Computed volume per atom and band gap of crystals that contain hydrogen

We calculated the volume per atom and band gap of 9 crystals that contain hydrogen with PBE, using SIESTA, and the results are collected in the table. The mean atomic mass in the table is taken from the formula rather than from the calculations.

| crystal | volume per atom (Å³) | band gap (eV) | mean atomic mass (u) |
|---|---|---|---|
| LaH3 (Fm-3m) | 10.8 | 0.00 | 35 |
| CsNaH2O2 (Pm) | 19.0 | 2.38 | 32 |
| NiH (rock salt) | 6.4 | 0.00 | 30 |
| Li2PdH2 (I4/mmm) | 10.0 | 0.00 | 24 |
| CsNaMnH6 (F-43m) | 16.8 | 2.57 | 24 |
| InH3O3 (P6_3/m) | 9.7 | 2.37 | 24 |
| SrMgFeH6 (F-43m) | 9.6 | 1.47 | 19 |
| MgZrH6 (R-3m) | 7.0 | 0.00 | 15 |
| LiH2ClO (Cmcm) | 11.3 | 5.58 | 12 |

The largest volume per atom in the table belongs to CsNaH2O2, at 19.0 Å³, and the smallest to NiH, at 6.4 Å³. There is a tendency here: where the volume per atom is larger, the band gap is mostly larger as well. One exception is LaH3 compared with SrMgFeH6. Although the volume per atom of LaH3 is larger, at 10.8 Å³ against 9.6 Å³, its band gap of 0.00 eV is smaller than the 1.47 eV of SrMgFeH6.